**Computed band gaps of selected crystals of space group Pmn2_1 that contain nitrogen**

Calculated values of band gaps for 13 crystals of space group Pmn2_1 that contain nitrogen follow. Method: PBE. Program: Quantum ESPRESSO 7.5. The crystal structures were relaxed beforehand with PBEsol. The mean atomic mass requires no calculation beyond the formula.

| crystal | band gap (eV) | mean atomic mass (u) |
|---|---|---|
| HfMoN | 0.000 | 96 |
| ZrTiN | 0.000 | 51 |
| GaInN2 | 0.509 | 53 |
| TiWN | 0.000 | 82 |
| ZrHfN | 0.000 | 95 |
| ScBN2 | 0.804 | 21 |
| GaAlN2 | 2.950 | 31 |
| ScGaN2 | 2.868 | 36 |
| Zn3WN4 | 2.611 | 55 |
| HfTiN | 0.000 | 80 |
| HfAlN | 0.000 | 73 |
| AlBN2 | 4.149 | 16 |
| InAlN2 | 1.084 | 42 |

Mean band gap: 0.000 eV for the 4 crystals that contain hafnium, 1.664 eV for the rest. Where the band gap is larger, the mean atomic mass is usually lower.

ScGaN2 runs against this: its band gap is larger than that of ScBN2 (2.868 eV against 0.804 eV), yet its mean atomic mass is higher (36 u against 21 u). The same holds for Zn3WN4 against ZrTiN: band gap 2.611 eV against 0.000 eV, hence larger for Zn3WN4, while the mean atomic mass of Zn3WN4 (55 u) is higher than the 51 u of ZrTiN. PBE usually gives band gaps below the measured values.